## Calculated formation energy, lattice parameter c, maximum atomic spin moment and density of crystals of space group C2/m that contain fluorine

Table 1 lists the formation energy, lattice parameter c, maximum atomic spin moment and density of 8 crystals of space group C2/m that contain fluorine. I calculated all values with PBE in the unnamed code.

```
crystal	formation energy (eV/atom)	c (Å)	max. spin moment of an atom (μB)	density (g/cm³)
K2MgFeF6	-2.731	7.7668	3.39	3.2
MnGa2FeF10	-2.372	10.0704	4.07	3.9
K2MgMnF6	-2.861	7.8933	4.19	3.1
K2CuF4	-2.213	6.4697	0.70	3.3
Na2CrFeF6	-2.300	7.4981	3.28	3.6
Na2FeCoF6	-2.182	7.5469	3.48	3.8
MnAl2FeF10	-2.912	9.8885	4.10	3.4
Na2MnFeF6	-2.360	7.6063	4.20	3.6
```

Crystals with a higher formation energy tend to have a smaller lattice parameter c, although the trend is not strict. An exception is MnGa2FeF10: its formation energy of −2.372 eV/atom is higher than that of K2MgMnF6 (−2.861 eV/atom), but its lattice parameter c is larger, 10.0704 Å compared with 7.8933 Å. With formation energies of −2.372 eV/atom and −2.360 eV/atom, MnGa2FeF10 and Na2MnFeF6 are almost alike in this respect. Their lattice parameters c, however, are distinctly different: 10.0704 Å and 7.6063 Å.